We compute the electron affinity, ionisation energy and band gap of 11 films with (010) faces with PBE+rVV10L, using VASP 6.6.1, and collect the results in the table below. A preceding relaxation with PBEsol provides the crystal structures used here.

```
crystal                crystal structure                    film  electron affinity (eV)  ionisation energy (eV)  band gap (eV)
Ge2Sb2Te5(010)                        Cm                   6.0 Å                    3.81                    4.32            0.5
RbYCdAs2(010)                     Cmc2_1                  15.0 Å                    3.23                    3.51            0.3
SnPb5Se6(010)                       C2/m                  12.9 Å                    3.80                    4.34            0.5
Sc5Al5In10Sb4N16(010)                  –  8 Å, Sb at the surface                    4.42                    5.33            0.9
ZrHfO4(010)                           Pc                  15.1 Å                    3.60                    7.08            3.5
YIn2N3(010)                         Immm                   7.2 Å                    3.71                    4.11            0.4
AlGa2As3(010)                       Imm2                  12.1 Å                    4.24                    5.10            0.9
AlGaInAs3(010)                      Imm2                   8.2 Å                    4.06                    5.02            1.0
PbF2(010)                           Pnma                   7.7 Å                    2.23                    6.58            4.3
ScAlIn2N4(010)                         –   8 Å, N at the surface                    3.73                    4.90            1.2
Ca2SnO4(010)                        Pbam                   9.7 Å                    2.51                    5.19            2.7
```

The band gap and the ionisation energy follow a common trend: where the band gap is larger, the ionisation energy is usually higher too. ScAlIn2N4(010) and Sc5Al5In10Sb4N16(010) illustrate a departure: the band gap is 1.2 eV for ScAlIn2N4(010) and 0.9 eV for Sc5Al5In10Sb4N16(010), but the ionisation energy of ScAlIn2N4(010) (4.90 eV) is lower than that of Sc5Al5In10Sb4N16(010) (5.33 eV). The largest band gap belongs to PbF2(010) (4.3 eV) and the smallest band gap to RbYCdAs2(010) (0.3 eV).